We run PBEsol calculations in VASP on 10 crystals that contain germanium and collect their volume per atom and formation energy in the table below.

\begin{tabular}{lrr}
\hline
crystal & volume per atom (Å³) & formation energy (eV/atom) \\
\hline
ZnGeO3 (R32) & 9.86 & -1.6264 \\
Ti4Co7Si3Ge3 (R3m) & 12.33 & -0.7131 \\
Pd4Si3Ge (R3) & 14.38 & -0.4402 \\
NiPd2SiGe2 (P-4m2) & 14.45 & -0.3664 \\
Pd3PtIr2Ge3 (Pm) & 14.88 & -0.3448 \\
HfCuGe (I4/mmm) & 15.60 & -0.5744 \\
GeSnPb7C7 (P3m1) & 19.46 & 1.2843 \\
Si3GeSn2As8 (Pm) & 24.55 & 0.1331 \\
In2GeTe2S2 (I-4m2) & 24.81 & -0.1947 \\
MgAg2GeTe4 (I-4) & 31.03 & -0.2146 \\
\hline
\end{tabular}

- Of all these crystals, ZnGeO3 shows the lowest formation energy at -1.6264 eV/atom, while GeSnPb7C7 reaches 1.2843 eV/atom, the highest formation energy here.
- If we compare any two crystals, the one with the larger volume per atom most often has the higher formation energy as well.
- Not every pair follows it. MgAg2GeTe4 has a volume per atom of 31.03 Å³ and GeSnPb7C7 one of 19.46 Å³, but the formation energy of MgAg2GeTe4 is -0.2146 eV/atom, which is lower than the 1.2843 eV/atom of GeSnPb7C7.

A calculation like this does not settle whether all these crystals can be made. Some of them exist only on paper.